## Electron affinity, band gap, ionisation energy and mean nearest-neighbour distance in films that contain caesium

I ran r2SCAN calculations in VASP on 13 films that contain caesium to get their electron affinity, band gap, ionisation energy and mean nearest-neighbour distance. The table gives the results.

```
crystal	crystal structure	film	electron affinity (eV)	band gap (eV)	ionisation energy (eV)	mean nearest-neighbour distance (Å)
Cs2Se(001)	Pnma	10.7 Å	0.781	2.02	2.8	3.51
CsBaI3(010)	Pnma	7.9 Å	1.725	4.01	5.7	3.46
CsNa2Bi(110)	Heusler	5.7 Å	1.683	0.37	2.1	3.29
CsI3(001)	Pnma	5.0 Å	3.932	2.37	6.3	3.15
Cs2ZrI6(111)	Fm-3m	20.0 Å	3.696	2.17	5.9	3.15
CsTlICl(110)	P4mm	6.8 Å	1.308	3.88	5.2	3.12
CsLuS2(11-20)	R-3m	4.0 Å	1.824	3.38	5.2	2.82
Cs2PtBr6(110)	Fm-3m	15.6 Å	5.081	1.56	6.6	2.77
Cs2NaInCl6(110)	Fm-3m	7.4 Å	3.291	3.90	7.2	2.74
Cs2SnCl6(111)	Fm-3m	17.9 Å	3.808	3.31	7.1	2.72
Cs2O(11-20)	R-3m	8.2 Å	0.970	1.03	2.0	2.67
Cs2S3(100)	Cmc2_1	11.4 Å	2.488	1.80	4.3	2.62
CsO(010)	Immm	6.4 Å	0.744	1.63	2.4	2.18
```

Cs2PtBr6(110) has the largest electron affinity in the table, 5.081 eV, and CsO(010) the smallest, 0.744 eV. I see the ionisation energy and the electron affinity rising together in most cases: a crystal with a higher ionisation energy usually has a larger electron affinity. Cs2NaInCl6(110) does not fit this: its ionisation energy is higher than that of CsI3(001) (7.2 eV against 6.3 eV), yet its electron affinity is smaller (3.291 eV against 3.932 eV).